Crystals that contain germanium and their density and volume per atom

We calculated the density and volume per atom of 11 crystals that contain germanium at the r2SCAN level with VASP 6.6.1. The values are listed in the table below. Unlike the other columns, the mean atomic mass is obtained from the formula alone and not from the calculations.

```
crystal        structure  density (g/cm³)  volume per atom (Å³)  mean atomic mass (u)
NiSiGe          P6_3/mmc              6.3                13.913                  53.1
TiPdGe             P-62m              8.1                15.573                  75.6
Pd4SiGe3              Pm              8.8                15.822                  84.0
Nb3Ru3Si2GeSn         Pm              8.0                17.128                  82.9
Si4GeSn3              Cm              4.4                25.596                  67.6
SiGe4Sn3           P-43m              5.2                26.731                  84.3
GeBi2Se4           I-4m2              6.9                27.667                 115.2
GeTe                 R3m              6.0                27.923                 100.1
GeSn3                 Cc              6.1                29.133                 107.2
Ge2PbTe3           P-3m1              6.9                29.281                 122.5
GeSb2Te2S2            Cm              4.9                30.735                  90.8
```

- The values of volume per atom span the interval between 13.913 Å³, for NiSiGe, and 30.735 Å³, for GeSb2Te2S2.
- In most cases, a crystal whose volume per atom is larger also has a mean atomic mass that is higher.
- A comparison of GeSb2Te2S2 and GeBi2Se4 runs against this tendency. GeSb2Te2S2 has the larger volume per atom of the two (30.735 Å³ against 27.667 Å³), while its mean atomic mass (90.8 u) is lower than that of GeBi2Se4 (115.2 u).